### Properties of crystals that contain oxygen: minimum direct gap and volume per atom

This table contains minimum direct gap and volume per atom of 11 crystals that contain oxygen, computed at the AM05+U level with VASP. The mean atomic mass is not a calculated result. It follows directly from the chemical formula.

| crystal | minimum direct gap (eV) | mean atomic mass (u) | volume per atom (Å³) |
|---|---|---|---|
| SnO2 (P4_2/mnm) | 0.92 | 50 | 12.24 |
| GeO2 (P4_2/mnm) | 1.35 | 35 | 9.62 |
| TiO2 (P4_2/mnm) | 2.27 | 27 | 10.79 |
| NaCoO2 (R-3m) | 2.42 | 28 | 9.27 |
| ZrTiO4 (Cmmm) | 2.55 | 34 | 11.68 |
| GeO2 (P3_121) | 3.20 | 35 | 14.22 |
| ZrO2 (P4_2/mnm) | 3.62 | 41 | 12.76 |
| TiSi2O6 (C2) | 4.40 | 22 | 15.42 |
| HfO2 (P3_121) | 4.81 | 70 | 24.34 |
| ZrO2 (P3_121) | 4.90 | 41 | 25.18 |
| SiO2 (P3_121) | 6.13 | 20 | 13.32 |

ZrO2 (P3_121) shows the largest volume per atom of the table and NaCoO2 the smallest. In general, the minimum direct gap is larger where the volume per atom is larger. Not all crystals follow this pattern. For SnO2, the volume per atom is 12.24 Å³ and thus larger than the 9.27 Å³ of NaCoO2, while the minimum direct gap of SnO2 (0.92 eV) is smaller than that of NaCoO2 (2.42 eV).